Crystals that contain nickel: computed maximum atomic spin moments

For 19 crystals that contain nickel, maximum atomic spin moments were calculated with PBE in FLEUR. The table sums up what came out. We did not relax the structures in this step. That had already been done with LDA. Mean atomic mass is listed for reference only. It comes from the formula, not from the calculations.

```
crystal,max. spin moment of an atom (μB),mean atomic mass (u)
Co5Ni2Pt3 (P2/m),1.8,100
Fe5Ni2Pt3 (P2/m),2.7,98
CdNiPd2 (Pmm2),0.3,96
FeCoNi4Pt2 (Pmmm),2.9,92
FeNi2Pt (Pmmm),2.8,92
ZnNiPd2 (Pmm2),0.2,84
Ni3Pd (Pmm2),0.7,71
MnFe2Ni8Pt (Pmmm),3.2,69
CaTaCo5Ni5 (Cmm2),1.5,67
CaHfCo5Ni5 (Cmm2),1.5,67
MnFe2Ni8Pd (Pmmm),3.2,62
Co2NiCu (Cm),1.6,60
Co2Ni2Cu (R3m),1.6,60
FeCo2Ni (P4/mmm),2.5,58
FeNi3 (Cu3Au type),2.8,58
MnFeCo3Ni3 (Pmmm),2.7,58
MnFe2CoNi8 (Pmmm),3.1,58
Fe2CoNiB2 (Fmm2),1.6,42
NiO (zinc blende),1.3,37
```

Averaged over the 10 crystals that contain iron, the maximum atomic spin moment is 2.8 μB. The others average 1.2 μB. We could not find any clear link between mean atomic mass and maximum atomic spin moment in these results.

One caveat: not all of these crystals are known to be makeable, and calculations of this kind do not settle that. Some are paper-only.